Data set: density and mean nearest-neighbour distance of crystals that contain nitrogen

We calculate the density and mean nearest-neighbour distance of 7 crystals that contain nitrogen with PET-OMAD-S, running UPET, and collect the results in this table. The formula alone fixes the mean atomic mass, so this column is not a calculated result.

\begin{tabular}{lrrrr}
\hline
crystal & structure & mean atomic mass (u) & density (g/cm³) & mean nearest-neighbour distance (Å) \\
\hline
Y2Sc4AlN7 & C2/m & 34.48 & 4.884 & 2.212 \\
Al2Ga2As3N & P-4m2 & 54.02 & 4.774 & 2.269 \\
Ga2In2AsN3 & P3m1 & 60.75 & 6.304 & 2.064 \\
GaIn3AsN3 & P3m1 & 66.39 & 6.502 & 2.184 \\
HfZnN2 & P3m1 & 67.97 & 9.534 & 2.017 \\
TaW2Mo3N6 & P3m1 & 76.71 & 10.814 & 1.967 \\
Ta2CN & P4/nmm & 96.98 & 15.009 & 2.179 \\
\hline
\end{tabular}

In most cases, a crystal whose density is higher has a smaller mean nearest-neighbour distance. Compare Ta2CN with HfZnN2: Ta2CN has a higher density (15.009 g/cm³ against 9.534 g/cm³), and still its mean nearest-neighbour distance is larger (2.179 Å against 2.017 Å). The mean nearest-neighbour distance ranges from 1.967 Å for TaW2Mo3N6 to 2.269 Å for Al2Ga2As3N.